### Computed minimum optical phonon frequency, maximum zone-centre phonon frequency without LO shift and band gap for crystals of three elements

For 8 crystals of three elements I ran AM05 calculations in Quantum ESPRESSO 7.5 to get the minimum optical phonon frequency, maximum zone-centre phonon frequency without LO shift and band gap. The values are in the table.

```
crystal         structure  min. optical phonon at Γ (cm⁻¹)  max. phonon at Γ, no LO shift (cm⁻¹)  band gap (eV)
VFeP         half-Heusler                            309.1                                   379           0.26
ZrCoAs       half-Heusler                            225.3                                   259           1.25
VFeBi        half-Heusler                            194.1                                   256           0.33
LuYO3                P3m1                            119.5                                   515           4.39
CaCdPt2           Heusler                             71.2                                   236           0.00
GaAlSb2             P-4m2                             58.7                                   324           0.43
KNbO3                P4mm                           -123.5                                   611           1.56
CaSnO3   cubic perovskite                           -144.8                                   732           1.56
```

Where the maximum zone-centre phonon frequency without LO shift is higher, the band gap is usually larger too. The rule is not strict. One exception is VFeP: its maximum zone-centre phonon frequency without LO shift is higher than that of ZrCoAs (379 cm⁻¹ against 259 cm⁻¹), yet its band gap is smaller (0.26 eV against 1.25 eV). The band gap runs from 0.00 eV for CaCdPt2 up to 4.39 eV for LuYO3.

In the phonon table below, a negative frequency stands for an imaginary one. I read any such entry as a sign that the structure is not stable in this form.